### Results for crystals of space group Ibam: formation energy and maximum atomic spin moment

The table below lists the formation energy and maximum atomic spin moment of 14 crystals of space group Ibam, calculated with PBE in VASP. We did not compute the mean atomic mass. It was obtained from the chemical formula.

| crystal | formation energy (eV/atom) | max. spin moment of an atom (μB) | mean atomic mass (u) |
|---|---|---|---|
| Y2Ni3P5 | -0.769 | 0.0 | 51 |
| La2Ni3Ge5 | -0.684 | 0.0 | 82 |
| Sc2Ni3Ge5 | -0.509 | 0.0 | 63 |
| V4Co2Si5 | -0.509 | 0.2 | 42 |
| Hf2Ti2Fe2Ge5 | -0.504 | 2.2 | 84 |
| Ti4Co2Ge5 | -0.490 | 0.0 | 61 |
| Nb4Mn2Si3Ge2 | -0.470 | 2.3 | 65 |
| Sc2Fe3Ge5 | -0.410 | 0.0 | 62 |
| La2V3SiGe4 | -0.409 | 1.1 | 75 |
| Ti4Mn2Si2Ge3 | -0.403 | 3.0 | 52 |
| Na3NiSb2 | -0.268 | 0.0 | 62 |
| Sr2Mn3Ge5 | -0.241 | 3.2 | 70 |
| Sc4Mn2In5 | -0.189 | 3.1 | 79 |
| Nb2V2Fe2Sn5 | 0.102 | 2.4 | 90 |

At the top of the range for formation energy was Nb2V2Fe2Sn5 with 0.102 eV/atom. At the bottom was Y2Ni3P5 with -0.769 eV/atom. There was a general trend in the table for the formation energy to be higher when the maximum atomic spin moment was larger. Hf2Ti2Fe2Ge5 and Na3NiSb2 went against the tendency. The maximum atomic spin moment was larger for Hf2Ti2Fe2Ge5 (2.2 μB) than for Na3NiSb2 (0.0 μB), while the formation energy of Hf2Ti2Fe2Ge5 (-0.504 eV/atom) was lower than that of Na3NiSb2 (-0.268 eV/atom). We split the table into the 4 crystals that contain nickel and the rest. Their mean formation energies were -0.557 eV/atom and -0.352 eV/atom.